Calculations were carried out with UPET at the PET-OMAD-S level for 13 crystals that contain gallium. The Poisson's ratio and longitudinal speed of sound obtained are listed below.

| crystal | Poisson's ratio | longitudinal speed of sound (km/s) |
|---|---|---|
| GaIn4Sb5 (I-4m2) | 0.295 | 3.47 |
| Ga2InSb3 (I-4m2) | 0.283 | 3.66 |
| Ga3In2Sb2As3 (Imm2) | 0.293 | 3.93 |
| AlGa3Sb4 (P-43m) | 0.265 | 4.01 |
| Ga7Sb4As3 (R3m) | 0.257 | 4.14 |
| GaAg2BSeS3 (P1) | 0.354 | 4.39 |
| AlGa3As2P2 (Pm) | 0.262 | 5.38 |
| AlGaInP3 (P3m1) | 0.288 | 5.65 |
| GaMo6As (Pm-3) | 0.277 | 6.30 |
| Al3Ga2BP6 (P3m1) | 0.282 | 6.90 |
| ScGaN2 (P3m1) | 0.331 | 7.09 |
| Sc4GaInN6 (Cm) | 0.252 | 7.95 |
| Al3Ga2BN6 (P3m1) | 0.339 | 8.34 |

Among the crystals listed, the Poisson's ratio is highest for GaAg2BSeS3, at 0.354, and lowest for Sc4GaInN6, at 0.252. The Poisson's ratio and the longitudinal speed of sound appear to be unrelated within this set. For Ga2InSb3 and Al3Ga2BP6, the Poisson's ratio is nearly identical (0.283 and 0.282), but the longitudinal speed of sound differs markedly (3.66 km/s and 6.90 km/s).

The possibility of making all of these crystals is not shown by these calculations, and some of the crystals exist only on paper.